The band gaps given here for 8 crystals of space group P6_3/m were calculated, with PBE as the method and CP2K as the code. We did not relax the structures with the same method: that step was done with PBEsol. Keep in mind that the mean atomic mass comes from the formula alone, not from the calculations.

```
crystal   band gap (eV)  mean atomic mass (u)
TlMo3Te3           0.00                 125.0
Mg3Si              0.00                  25.2
InMo3Te3           0.00                 112.2
Mg3Ge              0.00                  36.4
Sr3AlN3            0.66                  47.4
Sr3GaN3            0.70                  53.5
Ba4Ta2O9           4.16                  70.3
LaCl3              4.51                  61.3
```

No clear tendency links the mean atomic mass to the band gap in this table.